**Calculated formation energy and Fermi velocity for crystals that contain palladium**

The table lists the formation energy and Fermi velocity of 15 crystals that contain palladium, calculated with PBE in SIESTA 5.4.2.

```
crystal                formation energy (eV/atom)  mean Fermi velocity (×10⁵ m/s)
Au2PdSn (F-43m)                            -0.185                             9.3
Al2CuPd (P-3m1)                            -0.259                             8.9
Pd2SiGe (P4mm)                             -0.394                             7.2
PdSiAs (half-Heusler)                      -0.072                             7.0
CaPd (CsCl type)                           -0.702                             6.7
CuPd2Sn (P-6m2)                            -0.076                             6.5
HfPdSn (half-Heusler)                      -0.031                             5.5
Au2PdPt (P2/m)                             -0.018                             5.1
Fe2PdPt (Pmmm)                             -0.178                             4.2
CoPdO2 (R-3m)                              -0.865                             3.7
AgPd3 (Cmmm)                               -0.016                             3.3
NiPdPt2 (Pmmm)                             -0.040                             2.7
Co2NiPd (Pmmm)                              0.068                             2.6
MnCoPd (P3m1)                               0.096                             2.2
CoNi2Pd (F-43m)                             0.151                             2.2
```

Compared pair by pair, the crystal whose Fermi velocity is higher usually has the lower formation energy. PdSiAs and CoPdO2 go against this tendency. PdSiAs has the higher Fermi velocity (7.0 ×10⁵ m/s against 3.7 ×10⁵ m/s), yet its formation energy is higher: -0.072 eV/atom against -0.865 eV/atom. The mean Fermi velocity is 2.7 ×10⁵ m/s among the 4 crystals that contain cobalt and 6.0 ×10⁵ m/s among the rest.